For 11 point defects in crystals that contain selenium, the maximum gap near the Fermi level, change in volume per atom and distance to the site's neighbours were calculated with WC, using SIESTA. The values are given in the table below.

| crystal | crystal structure | defect | max. gap near the Fermi level (eV) | change in volume (%) | mean distance to neighbours (Å) |
|---|---|---|---|---|---|
| ZnCu2GeSe2S2 | Pmn2_1 | 25% I | 0.246 | 7.46 | 2.743 |
| ZnHgSeS | Cm | 12.5% Au, −3% biaxial strain in the (10-10) plane | 0.253 | 0.67 | 2.560 |
| ZnCd2HgSe3S | Pm | As-doped, cell of 32 atoms | 0.333 | -0.58 | 2.519 |
| ZnCd4Se2S3 | R3m | 8.33% Al | 0.395 | -0.16 | 2.318 |
| VAg3Se3S | R3m | P-doped, cell of 32 atoms | 0.431 | -0.13 | 2.368 |
| Bi2SeO2 | I4/mmm | 10% In | 0.600 | -1.29 | 2.254 |
| ZnCd4Se5 | I-4m2 | 4% P | 0.623 | -0.60 | 2.477 |
| Zn4Cd2SeS5 | P3m1 | Cu-doped, cell of 36 atoms | 0.717 | -2.03 | 2.345 |
| Zn8SeS7 | P3m1 | 14.3% Cl | 0.738 | 3.50 | 2.612 |
| Zn4SeS3 | Pm | 25% Ga | 0.766 | 5.31 | 2.496 |
| Zn5TeSe2S2 | I-4m2 | 20% Al | 1.000 | 2.47 | 2.358 |

Crystals with a larger change in volume per atom mostly have a larger distance to the site's neighbours as well. This does not hold for Zn5TeSe2S2 with 20% Al and As-doped ZnCd2HgSe3S. The change in volume per atom of Zn5TeSe2S2 with 20% Al is larger (2.47 % against -0.58 %), but its distance to the site's neighbours is smaller (2.358 Å against 2.519 Å). ZnCu2GeSe2S2 with 25% I is found to have the largest change in volume per atom in the table (7.46 %), while Cu-doped Zn4Cd2SeS5 has the smallest (-2.03 %). Taken together, the 4 crystals that contain cadmium give a mean change in volume per atom of -0.84 %, the remaining ones a mean of 2.57 %.